Calculated values of density of states near the Fermi level, change in volume per atom and substitution energy, molybdenum-doped crystals

Below are the density of states near the Fermi level, change in volume per atom and substitution energy of 10 molybdenum-doped crystals. All values come from r2SCAN calculations run in VASP 6.6.1.

| crystal | crystal structure | defect | DOS within 0.4 eV of the Fermi level (states/eV per atom) | change in volume (%) | substitution energy (eV) |
|---|---|---|---|---|---|
| Hf2Ta3NbC6 | P2/m | Mo-doped, cell of 24 atoms | 0.3 | -0.524 | 1.8 |
| V | bcc | Mo-doped, cell of 32 atoms | 1.5 | 0.455 | -0.3 |
| NbC | rock salt | Mo-doped, cell of 32 atoms | 0.4 | -0.518 | 1.5 |
| Ir3W | P6_3/mmc | Mo-doped, cell of 24 atoms | 0.6 | -0.080 | 0.0 |
| Zr2InN | P6_3/mmc | Mo-doped, cell of 32 atoms | 0.4 | -1.338 | 2.4 |
| Ta4NbN5 | P-6m2 | Mo-doped, cell of 40 atoms | 0.1 | -0.382 | 1.7 |
| TaCr2 | cubic Laves | Mo-doped, cell of 24 atoms | 1.0 | 1.639 | 0.2 |
| TiCr2 | cubic Laves | Mo-doped, cell of 24 atoms | 0.6 | 1.778 | 0.1 |
| TaCo2 | cubic Laves | Mo-doped, cell of 24 atoms | 1.0 | 2.140 | 0.5 |
| Hf2Ta2CN3 | P-6m2 | Mo-doped, cell of 32 atoms | 0.3 | -0.663 | 2.7 |

Ranked by substitution energy, the crystals largely fall in the reverse order in change in volume per atom, but the match is not exact. The tendency does not hold for Mo-doped TaCo2 and Mo-doped V. Although Mo-doped TaCo2 has a higher substitution energy (0.5 eV against -0.3 eV), its change in volume per atom is larger (2.140 % against 0.455 %). Crystals that contain nitrogen, 3 in total, average -0.794 % in change in volume per atom, compared with 0.699 % for the remaining ones. The defects are neutral, and their energies are for atoms exchanged with the pure elements.